# Formation energy and density calculated for crystals of space group Cm

The following table contains calculated values of formation energy and density for 10 crystals of space group Cm. The calculations were carried out in VASP with rev-vdW-DF2. It should be kept in mind that the mean atomic mass follows from the formula and is not a result of the calculations.

```json
[
  {"crystal": "Sb4Te5Se", "formation energy (eV/atom)": -0.108, "density (g/cm³)": 6.33, "mean atomic mass (u)": 120.4},
  {"crystal": "In8Te2Se3S3", "formation energy (eV/atom)": -0.456, "density (g/cm³)": 5.16, "mean atomic mass (u)": 94.2},
  {"crystal": "In6Se5S", "formation energy (eV/atom)": -0.501, "density (g/cm³)": 5.26, "mean atomic mass (u)": 93.0},
  {"crystal": "In4TeSeS2", "formation energy (eV/atom)": -0.474, "density (g/cm³)": 5.04, "mean atomic mass (u)": 91.2},
  {"crystal": "Si2PbS", "formation energy (eV/atom)": 0.045, "density (g/cm³)": 4.96, "mean atomic mass (u)": 73.9},
  {"crystal": "Ga6Se5S", "formation energy (eV/atom)": -0.591, "density (g/cm³)": 4.79, "mean atomic mass (u)": 70.4},
  {"crystal": "MoGeSe2S2", "formation energy (eV/atom)": -0.324, "density (g/cm³)": 5.14, "mean atomic mass (u)": 65.1},
  {"crystal": "Al6Se5S", "formation energy (eV/atom)": -0.779, "density (g/cm³)": 3.32, "mean atomic mass (u)": 49.1},
  {"crystal": "Mg2CdGeO4", "formation energy (eV/atom)": -1.783, "density (g/cm³)": 4.85, "mean atomic mass (u)": 37.2},
  {"crystal": "InB5P2N4", "formation energy (eV/atom)": -0.217, "density (g/cm³)": 3.24, "mean atomic mass (u)": 23.9}
]
```

For Sb4Te5Se, the density is highest in the table, at 6.33 g/cm³. For InB5P2N4, it is lowest, at 3.24 g/cm³. When the crystals are compared in pairs, the one with the higher mean atomic mass usually also has the higher density. The trend does not hold everywhere. Compared with MoGeSe2S2, Si2PbS has a higher mean atomic mass (73.9 u against 65.1 u), but its density is lower (4.96 g/cm³ against 5.14 g/cm³). Although the atoms of Si2PbS are heavier, it is the less dense of the two. This is explained by the room they take up: the volume per atom is 24.728 Å³ for Si2PbS, compared with 21.028 Å³ for MoGeSe2S2. For the 3 crystals that contain tellurium, the density averages 5.51 g/cm³. The remaining crystals average 4.51 g/cm³. A single element is replaced by the next one down its group in the series Al6Se5S 3.32 g/cm³, Ga6Se5S 4.79 g/cm³, In6Se5S 5.26 g/cm³. At each step, the density rises. It should be kept in mind that such calculations cannot tell whether every crystal listed here can actually be made. Some are known only from calculations.